In this experiment 16 sheets that contain zirconium were calculated with PBE in VASP, and their electron affinity and mean nearest-neighbour distance are set out below.

| crystal | electron affinity (eV) | mean nearest-neighbour distance (Å) |
|---|---|---|
| ZrHfTe2Se2 | 4.8 | 2.7637 |
| ZrHf3Te4Se4 | 4.8 | 2.7528 |
| ZrSn3Se8 | 5.8 | 2.7316 |
| Zr2TeSe3 | 5.4 | 2.7227 |
| ZrHfSnSe6 | 5.7 | 2.7020 |
| ZrHfSe4 | 5.1 | 2.6877 |
| ZrHf3Se8 | 5.0 | 2.6864 |
| ZrHf2TeSe3S2 | 5.0 | 2.6263 |
| ZrHf2TeSe2S3 | 5.0 | 2.6127 |
| ZrTiSe4 | 5.4 | 2.6073 |
| Zr2SeS3 | 5.3 | 2.5951 |
| Zr3SnS8 | 6.5 | 2.5819 |
| ZrTiSe2S2 | 5.4 | 2.5209 |
| ZrPt2Se2S4 | 4.7 | 2.4439 |
| ZrHfSeS5 | 4.7 | 2.3849 |
| ZrMo2O8 | 5.6 | 1.7929 |

The largest mean nearest-neighbour distance belongs to ZrHfTe2Se2 (2.7637 Å) and the smallest to ZrMo2O8 (1.7929 Å). As far as this table goes, the electron affinity does not follow the mean nearest-neighbour distance in any clear way. For Zr2SeS3 and Zr3SnS8 the mean nearest-neighbour distance is nearly equal (2.5951 Å, 2.5819 Å), while the electron affinity differs markedly (5.3 eV, 6.5 eV).